Calculated values: density of states near the Fermi level and net spin moment per atom of films that contain iron

The table lists the density of states near the Fermi level and net spin moment per atom of 10 films that contain iron, calculated with PBEsol in FLEUR. The geometries used here come from an earlier relaxation with PBE.

<table>
<tr><th>crystal</th><th>crystal structure</th><th>film</th><th>DOS within 0.2 eV of the Fermi level (states/eV per atom)</th><th>net moment per atom (μB)</th></tr>
<tr><td>Fe4Co(0001)</td><td>R-3m</td><td>12.3 Å</td><td>0.908</td><td>2.44</td></tr>
<tr><td>Fe3Pd(111)</td><td>Cu3Au type</td><td>8.6 Å</td><td>1.225</td><td>2.20</td></tr>
<tr><td>Fe3Ni(111)</td><td>Cu3Au type</td><td>6.2 Å</td><td>1.317</td><td>2.20</td></tr>
<tr><td>Fe2CoNi(110)</td><td>P4/mmm</td><td>8.2 Å</td><td>0.812</td><td>2.01</td></tr>
<tr><td>FeCo2(0001)</td><td>P-3m1</td><td>6.2 Å</td><td>1.143</td><td>2.00</td></tr>
<tr><td>FeMo(110)</td><td>–</td><td>9 Å, Fe at the surface</td><td>1.047</td><td>1.27</td></tr>
<tr><td>FeNi6(100)</td><td>C2/m</td><td>4.1 Å</td><td>1.540</td><td>1.04</td></tr>
<tr><td>Al2Fe3Ru3(110)</td><td>–</td><td>8 Å, Ru at the surface</td><td>1.065</td><td>0.92</td></tr>
<tr><td>Fe2Ru5(110)</td><td>–</td><td>9 Å, Fe at the surface</td><td>1.392</td><td>0.89</td></tr>
<tr><td>FeAu4(311)</td><td>–</td><td>12 Å, Fe at the surface</td><td>0.813</td><td>0.67</td></tr>
</table>

Knowing the net spin moment per atom of one of these crystals gives little indication of its density of states near the Fermi level. Among the crystals listed, Fe4Co(0001) has the largest net spin moment per atom, at 2.44 μB, and FeAu4(311) the smallest net spin moment per atom, at 0.67 μB. Of the entries, 3 contain cobalt. Their net spin moment per atom averages 2.15 μB, against 1.31 μB for the others. Although their net spin moment per atom is almost equal (2.01 μB for Fe2CoNi(110), 2.00 μB for FeCo2(0001)), the two crystals differ markedly in density of states near the Fermi level, with 0.812 states/eV per atom and 1.143 states/eV per atom.